Calculated density, elastic constant C11 and density of states near the Fermi level of crystals that contain oxygen

For each of 19 crystals that contain oxygen, the table records the density, elastic constant C11 and density of states near the Fermi level as calculated with PBE in SIESTA.

| crystal | density (g/cm³) | C11 (GPa) | DOS within 0.2 eV of the Fermi level (states/eV per atom) |
|---|---|---|---|
| CuPbO2 (P4/mmm) | 8.9 | 214.4 | 0.4 |
| NaCdO2 (P4/mmm) | 5.4 | 142.2 | 1.2 |
| NbO2 (P4_2/mnm) | 5.8 | 315.1 | 0.5 |
| ZnCuO2 (P4/mmm) | 6.4 | 359.7 | 0.2 |
| LiHgO (P4/mmm) | 9.1 | 164.1 | 0.2 |
| SrCuO2 (P4/mmm) | 5.5 | 237.7 | 0.2 |
| CdCoO2 (P-4m2) | 6.1 | 165.9 | 0.5 |
| Sr2MgBiO6 (Fm-3m) | 5.8 | 194.3 | 0.6 |
| LiWO3 (R-3c) | 7.4 | 259.9 | 0.3 |
| SnO2 (fluorite) | 7.1 | 449.4 | 0.0 |
| Cu2GeO4 (I-42m) | 5.0 | 224.0 | 0.5 |
| CuO (P4_2/mmc) | 5.9 | 193.8 | 0.5 |
| NbWCO (P3m1) | 9.8 | 270.0 | 0.9 |
| VWCO (P3m1) | 9.3 | 273.3 | 0.9 |
| ZnCuO2 (R3m) | 5.5 | 200.0 | 0.7 |
| CdCuO2 (P-4m2) | 7.1 | 244.9 | 0.3 |
| CaCuO2 (P4/mmm) | 4.6 | 286.7 | 0.2 |
| NaPbO2 (P4/mmm) | 7.5 | 150.3 | 0.2 |
| LiOsO3 (R-3c) | 8.1 | 318.1 | 0.5 |

Within this set, knowing the density of states near the Fermi level of a crystal says little about its elastic constant C11. The elastic constant C11 is highest for SnO2 and lowest for NaCdO2, the two values being 449.4 GPa and 142.2 GPa. Averaged over the 3 crystals that contain cadmium, the elastic constant C11 is 184.3 GPa. The remaining crystals average 256.9 GPa.

PBE usually gives volumes slightly larger than measured, and so densities slightly too low.